The table below lists minimum direct gap and mean nearest-neighbour distance for 8 crystals of space group Ama2, all calculated at the r2SCAN level with VASP 6.6.1.

```
crystal,minimum direct gap (eV),mean nearest-neighbour distance (Å)
LiHS,3.97,1.72
Ag2GePbSe4,1.40,2.50
SiO2,6.38,1.61
Ag2GePbS4,1.80,2.37
CdCu2SiTe4,0.54,2.60
BaMgSe2O7,1.02,1.85
Ag2GePbTe4,0.85,2.70
Ag2GePbO4,1.91,1.97
```

For minimum direct gap, the range runs from 0.54 eV for CdCu2SiTe4 up to 6.38 eV for SiO2. In general, the minimum direct gap is smaller where the mean nearest-neighbour distance is larger, with some exceptions. The trend does not hold for Ag2GePbS4 and BaMgSe2O7. Although Ag2GePbS4 has the larger mean nearest-neighbour distance (2.37 Å against 1.85 Å), its minimum direct gap is larger: 1.80 eV against 1.02 eV. Going down the group in Ag2GePbO4 1.91 eV, Ag2GePbS4 1.80 eV, Ag2GePbSe4 1.40 eV, Ag2GePbTe4 0.85 eV, the minimum direct gap decreases every time.